Computed elastic constant C11, maximum zone-centre phonon frequency without LO shift, effective electron mass and bulk modulus of selected crystals with the spinel structure that contain sulfur

For this report I calculated the elastic constant C11, maximum zone-centre phonon frequency without LO shift, effective electron mass and bulk modulus of 6 crystals with the spinel structure that contain sulfur, using PBEsol in VASP 6.6.1, and the results are gathered in the table below.

```
crystal  C11 (GPa)  max. phonon at Γ, no LO shift (cm⁻¹)  electron mass (mₑ)  bulk modulus (GPa)
In2CdS4         88                                   351                0.11                72.5
ZnAl2S4        131                                   444                0.41                93.1
Al2CdS4        111                                   432                0.34                87.3
Ga2CdS4         96                                   391                0.11                82.1
La2CdS4         79                                   300                0.24                59.4
Lu2ZnS4        112                                   352                0.21                78.0
```

Looking at the elastic constant C11, the two ends of the range are ZnAl2S4 at 131 GPa and La2CdS4 at 79 GPa. On the whole, crystals with a higher elastic constant C11 also have a higher maximum zone-centre phonon frequency without LO shift, although the pattern is not perfect. One exception concerns Lu2ZnS4 and Al2CdS4. The elastic constant C11 is higher for Lu2ZnS4 (112 GPa) than for Al2CdS4 (111 GPa), while the maximum zone-centre phonon frequency without LO shift of Lu2ZnS4, at 352 cm⁻¹, is lower than that of Al2CdS4, at 432 cm⁻¹. Along Al2CdS4 111 GPa, Ga2CdS4 96 GPa, In2CdS4 88 GPa the elastic constant C11 drops with each step down the group.